### Values of Fermi velocities calculated for crystals that contain zinc

The Fermi velocities reported here for 15 crystals that contain zinc are calculated values. They were obtained with VASP, using r2SCAN. The crystal structures were relaxed beforehand with PBE. The mean atomic mass is not a calculated quantity. It follows directly from the chemical formula.

| crystal | mean atomic mass (u) | mean Fermi velocity (×10⁵ m/s) |
|---|---|---|
| YNbZnPt (Pm) | 111 | 2.74 |
| Zn2AuPd (Heusler) | 109 | 11.72 |
| ZnAg3 (Cmmm) | 97 | 11.02 |
| ZnCd2 (I4/mmm) | 97 | 13.45 |
| ZnFeNiAu (Pmm2) | 94 | 3.81 |
| ScZn2Au (Heusler) | 93 | 6.89 |
| ZnNiSb2 (P-3m1) | 92 | 5.91 |
| ZnSiBiP (R3m) | 83 | 5.07 |
| Zn2CoAg (P4/mmm) | 74 | 5.24 |
| Zn2FePd (P4/mmm) | 73 | 5.81 |
| ZnCu (CsCl type) | 64 | 13.27 |
| TiZnNiCu (P4mm) | 59 | 3.44 |
| Mg2ZnPd (Heusler) | 55 | 11.67 |
| ZnCuS2 (P-4m2) | 48 | 3.25 |
| LiZn (Fd-3m) | 36 | 10.46 |

The Fermi velocity is highest for ZnCd2 (13.45 ×10⁵ m/s) and lowest for YNbZnPt (2.74 ×10⁵ m/s). No clear relation between the mean atomic mass and the Fermi velocity is apparent in this table.